Given below are band gap, formation energy and effective electron mass of 10 crystals of space group Cm, as calculated with PBE using VASP.

| crystal | band gap (eV) | formation energy (eV/atom) | electron mass (mₑ) |
|---|---|---|---|
| Al6Ga2SbP7 | 0.6 | -0.484 | 0.3 |
| ScB3N4 | 0.7 | -0.928 | 1.1 |
| Al2Ga3In3N8 | 0.8 | -0.407 | 0.1 |
| Al2Ga2P3N | 1.0 | -0.521 | 0.2 |
| Bi3SbPClO4 | 1.0 | -0.938 | 0.4 |
| Zn3Cd2PbSe6 | 1.2 | -0.587 | 0.3 |
| W2TeO9 | 1.4 | -1.690 | 0.5 |
| LaNb2AlO8 | 3.1 | -2.849 | 1.5 |
| Ba3SrBr4O2 | 3.3 | -2.470 | 0.4 |
| Mg2Zn2HF7 | 4.7 | -2.576 | 1.3 |

Where the effective electron mass is larger, the formation energy is usually lower. Against this trend, the formation energy of ScB3N4 (-0.928 eV/atom) is higher than that of Ba3SrBr4O2 (-2.470 eV/atom), even though the effective electron mass of ScB3N4 (1.1 mₑ) is larger than that of Ba3SrBr4O2 (0.4 mₑ).

The mean formation energy is -0.471 eV/atom for the 3 crystals that contain gallium and -1.720 eV/atom for all others. The formation energy ranges from -2.849 eV/atom for LaNb2AlO8 to -0.407 eV/atom for Al2Ga3In3N8.